Calculated outward shift of the neighbours, maximum shift of a host atom and maximum gap near the Fermi level of point defects in crystals that contain nitrogen

The table below lists the calculated outward shift of the neighbours, maximum shift of a host atom and maximum gap near the Fermi level of 14 point defects in crystals that contain nitrogen. All values were obtained with PBEsol in VASP.

| crystal | crystal structure | defect | mean outward shift of neighbours (Å) | max. shift of a host atom (Å) | max. gap near the Fermi level (eV) |
|---|---|---|---|---|---|
| Sc5InN6 | P-3m1 | In-on-Sc antisite (site 3 of 3), cell of 36 atoms | 0.07 | 0.07 | 0.61 |
| Al5GaN6 | P3m1 | N vacancy (site 2 of 6), cell of 47 atoms | −0.04 | 0.08 | 2.45 |
| Sc2AlN3 | P-3m1 | Al-on-Sc antisite, cell of 24 atoms | −0.06 | 0.08 | 0.53 |
| Ga2CdGeN4 | I-4 | Ge-on-Cd antisite, cell of 32 atoms | −0.06 | 0.06 | 0.61 |
| YAl6GaN8 | Pm | Ga-on-Al antisite (site 1 of 6), cell of 32 atoms | 0.04 | 0.06 | 2.69 |
| SiGe4SnN8 | C2/m | Si-on-Ge antisite (6-fold site), cell of 28 atoms | −0.06 | 0.07 | 1.48 |
| Si2Ge3SnN8 | Pm | N vacancy (site 7 of 8), cell of 27 atoms | −0.07 | 0.07 | 0.85 |
| AlBN2 | Pm | B vacancy, cell of 31 atoms | 0.36 | 1.13 | 1.63 |
| Si5GeN8 | Cc | N vacancy (site 4 of 8), cell of 27 atoms | −0.08 | 0.22 | 1.84 |
| Si2GeN4 | Imma | Si-on-Ge antisite, cell of 28 atoms | −0.06 | 0.07 | 2.07 |
| SiGe5N8 | Pm | Si-on-Ge antisite (site 2 of 5), cell of 28 atoms | −0.08 | 0.09 | 2.57 |
| BaCSNCl | P2_1/m | S vacancy, cell of 29 atoms | −0.23 | 0.67 | 4.12 |
| Sc2GaN3 | P3m1 | Sc vacancy (site 2 of 4), cell of 35 atoms | 0.24 | 0.68 | 1.51 |
| InAlN2 | I-42d | N vacancy, cell of 31 atoms | 0.19 | 0.20 | 1.61 |

The values of the outward shift of the neighbours span from −0.23 Å, found for the S vacancy in BaCSNCl, to 0.36 Å, found for the B vacancy in AlBN2. Across these crystals, knowing the maximum gap near the Fermi level says little about the outward shift of the neighbours. For the 6 crystals that contain germanium, the mean outward shift of the neighbours comes to −0.07 Å, against 0.07 Å for all others.